Listed below are 7 crystals that contain lanthanum with their volume per atom, shear modulus and transverse speed of sound. All values were calculated with PET-OMat-S, using UPET 0.3.1.

| crystal | structure | volume per atom (Å³) | shear modulus (GPa) | transverse speed of sound (km/s) |
|---|---|---|---|---|
| LaLuB4C4 | P4/m | 10.7 | 109 | 4.2 |
| LaCrSO2 | P4/mmm | 15.1 | 68 | 3.5 |
| La2MnCoO6 | Fm-3m | 11.9 | 60 | 3.0 |
| LaCu3Pt2 | P6/mmm | 17.2 | 47 | 2.0 |
| La2In8Co | P4/mmm | 25.3 | 31 | 2.0 |
| Li2LaPb | Heusler | 22.7 | 25 | 1.9 |
| AcLa | P4/mmm | 40.9 | 10 | 1.2 |

At the top of the range in transverse speed of sound stands LaLuB4C4, with 4.2 km/s. At the bottom stands AcLa, with 1.2 km/s. Crystals with a higher transverse speed of sound mostly have a higher shear modulus as well.

Calculations of this kind do not show whether all of these crystals can be made. Some exist only on paper.